The following table gives calculated values for 14 point defects in crystals that contain zirconium: the gap between filled and empty levels and defect formation energy, obtained with r2SCAN in VASP 6.6.1.

```
crystal     crystal structure                                                    defect  gap between filled and empty levels (eV)  defect formation energy (eV)
ZrO2                   Pca2_1                          O interstitial, cell of 25 atoms                                      3.98                          7.33
ZrHfTiGeO8                I-4                O vacancy (next to 1 Ge), cell of 23 atoms                                      2.33                          4.28
ZrHf3O8                 P-42m                              Zr vacancy, cell of 47 atoms                                      4.14                         14.64
Ba3Zr2O7               I4/mmm                              Zr vacancy, cell of 23 atoms                                      0.00                         16.87
ZrSiS                  P4/nmm                        S-on-Si antisite, cell of 24 atoms                                      0.00                          0.34
Zr2HfS6                 P-3m1  S vacancy (next to 3 Hf, 3 S and 1 Zr), cell of 35 atoms                                      0.00                         −0.79
Ba2ZrSnO6              P4/mmm                O vacancy (next to 2 Zr), cell of 29 atoms                                      0.61                          7.15
BaSrZrGeO6              F-43m                              Sr vacancy, cell of 39 atoms                                      0.00                          9.36
ZrHf2TiO8               I-42m                 O vacancy (3-fold site), cell of 23 atoms                                      0.69                          6.44
ScZrTaO6               P4_2nm                       Sc-on-Zr antisite, cell of 36 atoms                                      0.00                          2.55
ZrHfO4                 I4_1/a                         Zr interstitial, cell of 25 atoms                                      0.95                          3.74
ZrTi3O8                    P2                Ti vacancy (site 1 of 3), cell of 23 atoms                                      0.69                         16.22
ZrMnF6                  Fm-3m                          H interstitial, cell of 33 atoms                                      2.99                          2.25
ZrTiPb2O6                P4mm                O vacancy (next to 2 Ti), cell of 29 atoms                                      0.55                          5.05
```

No clear connection between the gap between filled and empty levels and the defect formation energy can be read from this table. Defect energies here are for neutral defects, with atoms exchanged with the pure elements.